## Calculated density of states near the Fermi level and mean nearest-neighbour distance for films with (0001) faces

This table gathers calculated density of states near the Fermi level and mean nearest-neighbour distance for 8 films with (0001) faces. The calculations were done in Quantum ESPRESSO with PBEsol.

```
crystal         crystal structure                     film  DOS within 0.2 eV of the Fermi level (states/eV per atom)  mean nearest-neighbour distance (Å)
Pd2Rh3(0001)                    –  11 Å, Pd at the surface                                                       1.93                                2.666
W2Mo5(0001)                  R-3m                    6.3 Å                                                       0.99                                2.602
Li(0001)                      hcp                   10.0 Å                                                       0.52                                2.983
In(0001)                      hcp                   15.8 Å                                                       0.48                                3.270
Au(0001)                      hcp                    7.2 Å                                                       0.32                                2.859
Ag(0001)                      hcp                    4.7 Å                                                       0.30                                2.863
NiRh2Si2(0001)                  –  10 Å, Ni at the surface                                                       0.27                                2.347
Bi(0001)                        –   8 Å, Bi at the surface                                                       0.13                                3.066
```

Sorting by mean nearest-neighbour distance leaves the density of states near the Fermi level without a clear pattern. The largest mean nearest-neighbour distance belongs to In(0001) (3.270 Å). The smallest mean nearest-neighbour distance belongs to NiRh2Si2(0001) (2.347 Å).